For 9 films with (11-20) faces, the table gives work function and density of states near the Fermi level as calculated with vdW-DF-cx in VASP. All structures come from an earlier relaxation with PBEsol, a different method.

```
crystal,crystal structure,film,work function (eV),DOS within 0.2 eV of the Fermi level (states/eV per atom)
HfWC(11-20),–,"8 Å, Hf at the surface",3.66,0.698
Al3AsN2(11-20),P3m1,9.8 Å,3.98,0.057
TiRh(11-20),R-3m,10.2 Å,3.99,1.064
HfVN2(11-20),P-6m2,8.8 Å,4.02,0.536
Hf3Ta2W5C5(11-20),–,"8 Å, Ta at the surface",4.03,0.594
AlCo(11-20),R-3m,9.4 Å,4.28,0.979
TiTaSi2(11-20),–,"7 Å, Si at the surface",4.65,0.770
TiTaSiGe(11-20),–,"7 Å, Ge at the surface",4.67,0.799
TiTaSiC(11-20),–,"7 Å, C at the surface",4.81,0.622
```

The density of states near the Fermi level is highest for TiRh(11-20) (1.064 states/eV per atom) and lowest for Al3AsN2(11-20) (0.057 states/eV per atom). Comparing the density of states near the Fermi level with the work function row by row gives no clear pattern.